**Table of point defects in crystals that contain oxygen with maximum gap near the Fermi level, distance to the site's neighbours, change in volume per atom and maximum atomic spin moment**

The following table holds maximum gap near the Fermi level, distance to the site's neighbours, change in volume per atom and maximum atomic spin moment of 8 point defects in crystals that contain oxygen, as computed with PBE in VASP.

\begin{tabular}{lrrrrrr}
\hline
crystal & crystal structure & defect & max. gap near the Fermi level (eV) & mean distance to neighbours (Å) & change in volume (\%) & max. spin moment of an atom (μB) \\
\hline
ScBO3 & R-3c & Be-doped, cell of 30 atoms & 4.2 & 1.541 & 1.00 & 0.1 \\
Mg2Se3C2O3 & C2 & P-doped, cell of 30 atoms & 1.3 & 1.696 & 5.42 & 0.3 \\
SnSe2O6 & Pa-3 & V-doped, cell of 36 atoms & 1.9 & 1.940 & -2.53 & 1.0 \\
SiO2 & P4\_12\_12 & Sb-doped, cell of 24 atoms & 3.3 & 1.991 & 5.66 & 0.2 \\
LaFe2BiO6 & R3 & Ni-doped, cell of 30 atoms & 0.4 & 2.049 & -1.39 & 3.7 \\
MgSn2O3 & P2\_1/m & Ga-doped, cell of 24 atoms & 0.2 & 2.066 & -1.75 & 0.3 \\
HfO2 & P4\_2/nmc & 6.25\% N, +1\% biaxial strain in the (001) plane & 3.1 & 2.090 & -0.39 & 0.4 \\
Zr3HfO8 & I-42m & Y-doped, cell of 24 atoms & 4.1 & 2.274 & 2.57 & 0.1 \\
\hline
\end{tabular}

The maximum gap near the Fermi level and the maximum atomic spin moment tend to move in opposite directions: a larger maximum gap near the Fermi level usually comes with a smaller maximum atomic spin moment. Not every pair follows the pattern. For V-doped SnSe2O6 and Ga-doped MgSn2O3, the maximum gaps near the Fermi level are 1.9 eV and 0.2 eV, so V-doped SnSe2O6 has the larger maximum gap near the Fermi level, yet the maximum atomic spin moments are 1.0 μB and 0.3 μB, and the maximum atomic spin moment of V-doped SnSe2O6 is the larger one.